The table that follows gives calculated values of change in volume per atom and gap between filled and empty levels for 17 sulfur-doped crystals that contain selenium. All calculations were run in VASP 6.6.1 with PBEsol.

| crystal | crystal structure | defect | change in volume (%) | gap between filled and empty levels (eV) |
|---|---|---|---|---|
| GeSnTeSe | R3m | S-doped, cell of 28 atoms | -1.66 | 0.304 |
| Pb6Te5Se | P2/m | S-doped, cell of 24 atoms | -1.50 | 0.407 |
| Ag2Se | P2_12_12_1 | S-doped, cell of 24 atoms | -1.18 | 0.000 |
| BaCu2Se2 | I4/mmm | S-doped, cell of 25 atoms | -1.05 | 0.285 |
| ZnCd2Te2Se | P3m1 | S-doped, cell of 24 atoms | -1.03 | 0.307 |
| MgSe2O5 | Pbcn | S-doped, cell of 32 atoms | -0.91 | 2.893 |
| Zn3Cd2Te2Se3 | R3m | S-doped, cell of 30 atoms | -0.89 | 0.000 |
| Zn4CdSe5 | R3m | S-doped, cell of 30 atoms | -0.88 | 0.978 |
| ZnSe | wurtzite | S-doped, cell of 36 atoms | -0.84 | 1.304 |
| Y2CdSe4 | I4_1/amd | S-doped, cell of 28 atoms | -0.80 | 0.500 |
| Al3CuAs2Se2 | P-4m2 | S-doped, cell of 32 atoms | -0.75 | 0.000 |
| La2SeO2 | P-3m1 | S-doped, cell of 30 atoms | -0.75 | 2.354 |
| Hg4Te3Se | P-43m | S-doped, cell of 32 atoms | -0.72 | 0.000 |
| Sn2TeSe | R-3m | S-doped, cell of 28 atoms | -0.71 | 0.000 |
| Ba2Bi2Se3O2 | C2/m | S-doped, cell of 27 atoms | -0.69 | 1.299 |
| Cd2TeSe | P3m1 | S-doped, cell of 36 atoms | -0.67 | 0.136 |
| Se | P3_121 | S-doped, cell of 27 atoms | -0.16 | 0.364 |

Across these crystals, change in volume per atom and gap between filled and empty levels appear to vary independently of one another.